## Table of volume per atom and density for crystals of space group P-43m

Below are 12 crystals of space group P-43m. We calculated their volume per atom and density with PET-MAD-S 1.6, using UPET 0.3.1. The column with mean atomic mass is not a result of the calculations. It follows directly from the formula.

| crystal | volume per atom (Å³) | density (g/cm³) | mean atomic mass (u) |
|---|---|---|---|
| Hg4Te3Se | 34.10 | 7.69 | 158.02 |
| Sc2Hg3Sb4 | 32.36 | 6.72 | 130.97 |
| Mg4Cu3AuSn4 | 20.36 | 6.52 | 79.97 |
| TaCu3Se4 | 22.81 | 6.26 | 85.93 |
| Ga4BiSb3 | 29.71 | 5.96 | 106.64 |
| Ge7C | 19.67 | 5.49 | 65.05 |
| Li2Zn3Te4 | 26.55 | 5.01 | 80.05 |
| Y3SiBrN4 | 16.05 | 4.95 | 47.86 |
| Sr4H3F5 | 16.17 | 3.84 | 37.37 |
| TiAl3N4 | 10.89 | 3.52 | 23.11 |
| Si7Ge | 20.46 | 2.73 | 33.65 |
| CuBC4N4 | 15.63 | 1.90 | 17.84 |

The volume per atom spans from 10.89 Å³ for TiAl3N4 to 34.10 Å³ for Hg4Te3Se. Crystals with a higher mean atomic mass tend to have a larger volume per atom as well. Take Ge7C and Si7Ge. The mean atomic mass of Ge7C is higher (65.05 u vs. 33.65 u), but its volume per atom is smaller (19.67 Å³ vs. 20.46 Å³). This goes against the trend.